### Table of volume per atom and density: crystals of three elements

The following table holds 13 crystals of three elements together with their volume per atom and density, all calculated by me with PET-MAD-S 1.6 in UPET 0.3.1.

| crystal | structure | volume per atom (Å³) | density (g/cm³) |
|---|---|---|---|
| CsHg4As3 | P4/mmm | 28.913 | 8.328 |
| Ga2InN3 | I4/mmm | 10.564 | 7.762 |
| NbAl6W2 | C222 | 15.598 | 7.363 |
| Ba2GeO4 | I4/mmm | 14.871 | 6.561 |
| ScInN2 | R-3m | 11.904 | 6.549 |
| Ga2SbAs | Pmm2 | 25.756 | 5.418 |
| TiAl6W | C2/m | 15.141 | 5.396 |
| Ga3InAs4 | P-43m | 24.209 | 5.347 |
| TiV2H4 | I4_1/a | 7.381 | 4.943 |
| Al2GaN3 | Cmc2_1 | 10.738 | 4.271 |
| B5PN4 | R3m | 6.847 | 3.421 |
| ZnSiCl6 | R-3 | 20.388 | 3.117 |
| Na6ZnCd2 | C2/m | 28.510 | 2.771 |

The volume per atom is largest for CsHg4As3, with 28.913 Å³, and smallest for B5PN4, with 6.847 Å³. Knowing the volume per atom of a crystal in this table tells me little about its density. To obtain the density, I divide the mean atomic mass in u by the volume per atom in Å³ and multiply by 1.6605, which gives g/cm³. Nearly the same volume per atom does not mean the same density here: CsHg4As3 has 28.913 Å³ and 8.328 g/cm³, Na6ZnCd2 has 28.510 Å³ and 2.771 g/cm³.